This memo covers 17 point defects in crystals that contain iron. For each, maximum atomic spin moment and density of states near the Fermi level were calculated with PBE, using FLEUR. Before these calculations, the structures were relaxed with PBEsol.

| crystal | crystal structure | defect | max. spin moment of an atom (μB) | DOS within 0.4 eV of the Fermi level (states/eV per atom) |
|---|---|---|---|---|
| MnFe2Ni5 | Cmmm | 25% Al | 2.78 | 0.94 |
| Fe2CoNi | Pmmm | 25% Ru | 2.20 | 1.24 |
| FeNi2Ge | P4/mmm | 25% Bi | 2.12 | 0.89 |
| Ba2NbFeO6 | P4/mmm | 16.7% F | 3.44 | 0.30 |
| Mn3Fe3Si2 | P-6m2 | 25% Ga | 1.54 | 1.03 |
| Fe3Ni2 | P4/mmm | 16.7% Co | 2.54 | 0.91 |
| Fe3Co4Ni5 | Pm | 20% Au | 2.78 | 0.82 |
| TaFe2 | P6_3/mmc | 12.5% Zn | 1.40 | 1.05 |
| FePd | R-3m | 12.5% Ni | 2.86 | 0.92 |
| Fe2Co3Ag3 | P4mm | 25% Ni | 2.87 | 0.84 |
| Fe5Ni4Pt | P4/mmm | 20% Mn | 3.03 | 0.88 |
| FeCoNi | I4mm | 20% Zn | 2.48 | 1.09 |
| Fe3Ge | Cu3Au type | 25% As | 2.13 | 0.95 |
| Fe5Co2Ni3 | P2/m | 20% Pt | 2.73 | 0.96 |
| FeCo7 | P4/mmm | 14.3% Au | 2.48 | 1.16 |
| Fe2Ni | I4/mmm | 25% Co | 2.66 | 0.85 |
| AlFeCu3Pd3 | P-4m2 | 16.7% Ga | 3.10 | 0.62 |

The density of states near the Fermi level ranges from 0.30 states/eV per atom for Ba2NbFeO6 with 16.7% F to 1.24 states/eV per atom for Fe2CoNi with 25% Ru. In most cases, a larger maximum atomic spin moment goes with a lower density of states near the Fermi level. An exception: Fe5Co2Ni3 with 20% Pt has a larger maximum atomic spin moment than FeNi2Ge with 25% Bi (2.73 μB, 2.12 μB), but a higher density of states near the Fermi level (0.96 states/eV per atom, 0.89 states/eV per atom).